**Computed maximum atomic spin moment and distance to the site's neighbours of point defects in crystals that contain oxygen**

This table holds calculated values, not measured ones: the maximum atomic spin moment and distance to the site's neighbours of 9 point defects in crystals that contain oxygen, obtained with PBE in SIESTA.

```
crystal    crystal structure                                            defect  max. spin moment of an atom (μB)  mean distance to neighbours (Å)
HfSn3O8                 P2/m                                           6.25% N                             0.907                           2.1536
ZrO2                    Ccce  12.5% F, +1.5% biaxial strain in the (110) plane                             0.308                           2.2474
SiO2                      C2                                          12.5% Al                             0.217                           1.7630
PbO2                P4_2/mnm                         N-doped, cell of 24 atoms                             1.022                           2.2990
HfO2                  P2_1/c                                            25% Nb                             0.739                           2.1417
HfSnPb2O6               Amm2                                           8.33% N                             0.766                           2.1608
Cs3AlO3               P2_1/c                         P-doped, cell of 28 atoms                             0.760                           2.5029
VBrO                       –                                     25% Cl, sheet                             2.336                           2.4263
Pt3PO4F3                  R3                                           12.5% N                             0.152                           1.8135
```

A larger maximum atomic spin moment usually goes with a larger distance to the site's neighbours here. Compare HfSn3O8 with 6.25% N with ZrO2 with 12.5% F. Although HfSn3O8 with 6.25% N has the larger maximum atomic spin moment, 0.907 μB against 0.308 μB, its distance to the site's neighbours of 2.1536 Å is smaller than that of ZrO2 with 12.5% F, 2.2474 Å. The largest distance to the site's neighbours in the table belongs to P-doped Cs3AlO3, at 2.5029 Å, and the smallest to SiO2 with 12.5% Al, at 1.7630 Å.